# Calculated maximum atomic spin moment and gap between filled and empty levels of point defects in crystals that contain oxygen

The table gives maximum atomic spin moment and gap between filled and empty levels for 10 point defects in crystals that contain oxygen, calculated with PBE+D3(BJ) in Quantum ESPRESSO. The structures used here were relaxed in advance at the PBE level.

| crystal | crystal structure | defect | max. spin moment of an atom (μB) | gap between filled and empty levels (eV) |
|---|---|---|---|---|
| SiO2 | C2 | H-doped, cell of 24 atoms | 0.072 | 0.770 |
| SiGeO4 | C222_1 | P-doped, cell of 24 atoms | 0.376 | 1.365 |
| GaInO3 | R3c | Ga vacancy, cell of 39 atoms | 0.374 | 0.000 |
| Mg6ZnO7 | R-3m | 4.76% N | 0.577 | 0.000 |
| Li3PO4 | Pmn2_1 | Li vacancy (site 1 of 2), cell of 31 atoms | 0.105 | 0.000 |
| Mg5ZnO6 | C2/m | Mg vacancy (site 2 of 3), cell of 35 atoms | 0.272 | 0.000 |
| AlInO3 | R3m | In vacancy, cell of 34 atoms | 0.343 | 0.082 |
| SrCu2O2 | I4_1/amd | 12.5% F | 0.126 | 0.000 |
| ZnBeO2 | P3m1 | Cu-doped, cell of 36 atoms | 0.532 | 0.183 |
| RbLi6BiO6 | R-3m | Li vacancy, cell of 27 atoms | 0.115 | 0.000 |

The gap between filled and empty levels and the maximum atomic spin moment show no obvious connection here. Mg6ZnO7 with 4.76% N has the largest maximum atomic spin moment in the table, at 0.577 μB, and H-doped SiO2 the smallest, at 0.072 μB. Among the crystals, the 3 that contain zinc average 0.460 μB in maximum atomic spin moment. The others average 0.216 μB.